# Calculated density and shear modulus for crystals that contain platinum

This entry covers 12 crystals that contain platinum. Their density and shear modulus come from LDA calculations run in Quantum ESPRESSO. The column for the mean atomic mass is taken from the formula rather than from the calculations.

| crystal | structure | density (g/cm³) | mean atomic mass (u) | shear modulus (GPa) |
|---|---|---|---|---|
| Sc3Au2Pt | P-3m1 | 11.28 | 121 | 41.14 |
| ScPt | CsCl type | 11.84 | 120 | 45.33 |
| ZrPtGe | half-Heusler | 10.56 | 120 | 66.92 |
| HfPtGe | half-Heusler | 13.26 | 149 | 67.70 |
| CoPtSi | half-Heusler | 11.88 | 94 | 82.17 |
| Ta2PtW | P4/mmm | 19.12 | 185 | 88.25 |
| PtRhSi | half-Heusler | 12.58 | 109 | 89.48 |
| Ti2PtW | P4/mmm | 13.29 | 119 | 90.60 |
| ScPt2 | cubic Laves | 14.46 | 145 | 98.95 |
| PtIrSi | half-Heusler | 15.83 | 138 | 101.78 |
| ScPt3 | Cu3Au type | 17.39 | 158 | 116.66 |
| PtWMo2 | P4/mmm | 15.87 | 143 | 134.95 |

Looking at the shear modulus, Sc3Au2Pt is at the low end of the table with 41.14 GPa and PtWMo2 at the high end with 134.95 GPa. As a rule, the density and the shear modulus go up together here, though not in every case. It does not hold for Ta2PtW and ScPt2. Here the crystal with the higher density, Ta2PtW (19.12 g/cm³ against 14.46 g/cm³), is also the one whose shear modulus is lower (88.25 GPa against 98.95 GPa). Averaged over the 3 crystals that contain tungsten, the shear modulus is 104.60 GPa. For the rest it is 78.90 GPa.